### Volume per atom, density of states near the Fermi level and formation energy of crystals that contain tin

I ran PBEsol calculations in VASP for 7 crystals that contain tin and collected their volume per atom, density of states near the Fermi level and formation energy in the table below.

```
crystal      structure  volume per atom (Å³)  DOS within 0.2 eV of the Fermi level (states/eV per atom)  formation energy (eV/atom)
Sn5C3               Cm                  20.0                                                        0.2                        0.91
Zn3Pd3GeSn          Pm                  15.3                                                        0.3                       −0.34
Ag2PdSn         P4/nmm                  17.3                                                        0.4                       −0.21
Au3Sn       Cu3Au type                  18.5                                                        0.4                       −0.03
NiSn4             Ccce                  22.2                                                        0.4                       −0.17
CoNiSn4         P4/mmm                  19.3                                                        0.4                       −0.20
Ni3Sn2Sb        P6/mmm                  16.9                                                        0.7                       −0.24
```

I see a tendency for the formation energy to follow the volume per atom: where the volume per atom is larger, the formation energy is mostly higher too. An example against the trend: NiSn4 has a larger volume per atom than Sn5C3, 22.2 Å³ compared with 20.0 Å³, and still a lower formation energy, −0.17 eV/atom compared with 0.91 eV/atom.